For 15 crystals that contain arsenic, we calculated the maximum atomic spin moment, volume per atom and formation energy with PBE+U, using VASP, and collect the results here. Unlike the other columns, the mean atomic mass follows directly from the formula.

| crystal | structure | mean atomic mass (u) | max. spin moment of an atom (μB) | volume per atom (Å³) | formation energy (eV/atom) |
|---|---|---|---|---|---|
| GdAuAs | Pnma | 143.0 | 7.0 | 21.72 | −0.83 |
| GdCo5As2P | Cmcm | 70.3 | 6.9 | 13.87 | −0.53 |
| Gd2AsP5 | C2/m | 68.0 | 6.9 | 19.87 | −0.63 |
| Gd5Ni6Pd3As7 | P-6 | 94.4 | 6.9 | 17.51 | −0.81 |
| La3GdAsP7 | Cc | 72.1 | 6.9 | 22.79 | −1.08 |
| Sr11Eu3Sn3As12 | R3 | 92.2 | 6.7 | 30.11 | −1.02 |
| KMnAsO4 | Pna2_1 | 33.3 | 4.6 | 17.23 | −2.04 |
| LiMnAs2O7 | C2 | 29.4 | 3.9 | 12.33 | −1.89 |
| SrFe2As2O8 | R-3 | 36.7 | 3.8 | 13.12 | −1.89 |
| Cs2FeAs2O7 | Cc | 48.6 | 3.7 | 22.19 | −1.92 |
| V2NiAs2O8 | P2_1/c | 33.7 | 2.7 | 12.74 | −1.83 |
| BaV2As2O8 | R-3 | 39.8 | 2.6 | 14.09 | −2.25 |
| Ni6SbAsO12 | F-43m | 37.0 | 1.7 | 10.80 | −1.31 |
| Ni2AsO5 | I4_1/amd | 34.0 | 1.7 | 11.88 | −1.36 |
| VZn2As2O9 | I4cm | 34.0 | 1.1 | 14.80 | −1.88 |

Of all entries, Sr11Eu3Sn3As12 has the largest volume per atom, at 30.11 Å³, and Ni6SbAsO12 the smallest, at 10.80 Å³. Looking across the table, mean atomic mass and volume per atom mostly move together, a higher mean atomic mass usually meaning a larger volume per atom. Ni6SbAsO12 runs against this trend: its mean atomic mass is higher than that of KMnAsO4 (37.0 u against 33.3 u), yet its volume per atom, at 10.80 Å³, is smaller than the 17.23 Å³ of KMnAsO4. A further case is Gd5Ni6Pd3As7 against Cs2FeAs2O7. With 94.4 u, Gd5Ni6Pd3As7 has the higher mean atomic mass (against 48.6 u), but its volume per atom is smaller, at 17.51 Å³ compared with 22.19 Å³.